I ran SevenNet-l3i5+D3(BJ) calculations in SevenNet for 16 crystals that contain indium. The table gives their formation energy, mean nearest-neighbour distance and density. The mean atomic mass is not a result of the calculations. It follows from the formula.

```
crystal	structure	formation energy (eV/atom)	mean nearest-neighbour distance (Å)	mean atomic mass (u)	density (g/cm³)
In6Te3Se2S	Cm	-0.38	2.725	105.14	5.99
In8Te3Se3S2	Pm	-0.42	2.677	100.15	5.34
In4Se3S	P3m1	-0.51	2.625	91.03	5.22
GaInSe2	Pm	-0.51	2.527	85.62	5.26
Ga3In2As4N	R3m	-0.15	2.349	75.25	5.56
InCuP2Se6	P-31c	-0.20	2.314	71.41	5.29
Al2In3As3P2	R3m	-0.29	2.469	68.51	4.54
ZnInTlO4	R3m	-1.22	2.099	64.08	7.63
GaInS3	R3c	-0.63	2.410	56.14	4.59
Y3InN4	R-3m	-1.39	2.406	54.70	6.46
Ga2InN3	P6_3mc	-0.35	1.980	49.38	6.37
AlInS3	Cm	-0.89	2.371	47.60	3.83
GaInO3	P6_3/mmc	-1.80	2.004	46.51	6.55
Zn3GaInO6	R3m	-1.45	2.001	43.33	5.80
Al4GaIn3N8	P1	-0.78	1.948	39.64	5.32
Al3InN4	Amm2	-1.07	1.918	31.47	4.50
```

Crystals with a larger mean nearest-neighbour distance mostly have a higher mean atomic mass as well. It is a tendency, not a strict rule. GaInS3 and Ga3In2As4N go against this. GaInS3 has the larger mean nearest-neighbour distance, 2.410 Å against 2.349 Å. Yet its mean atomic mass is lower, 56.14 u against 75.25 u. In6Te3Se2S comes out with the largest mean nearest-neighbour distance, 2.725 Å. At the other end is Al3InN4, with 1.918 Å.